Computed lattice parameter b and volume per atom for crystals of space group Fmmm that contain tungsten

For 10 crystals of space group Fmmm that contain tungsten, the lattice parameter b and volume per atom given below were calculated with EAM in LAMMPS.

| crystal | b (Å) | volume per atom (Å³) |
|---|---|---|
| TaW4 | 4.51 | 16.2 |
| AgW2 | 4.56 | 16.8 |
| Ta2WMo2 | 4.54 | 16.6 |
| W4Mo | 4.47 | 15.8 |
| Ti2W3 | 4.56 | 16.6 |
| W3Mo2 | 4.47 | 15.8 |
| Ta2W | 4.60 | 17.2 |
| ReW2 | 4.37 | 14.9 |
| TiW2 | 4.54 | 16.4 |
| TiW6 | 4.50 | 16.1 |

Crystals with a larger volume per atom tend to have a larger lattice parameter b as well. The lattice parameter b ranges from 4.37 Å for ReW2 to 4.60 Å for Ta2W.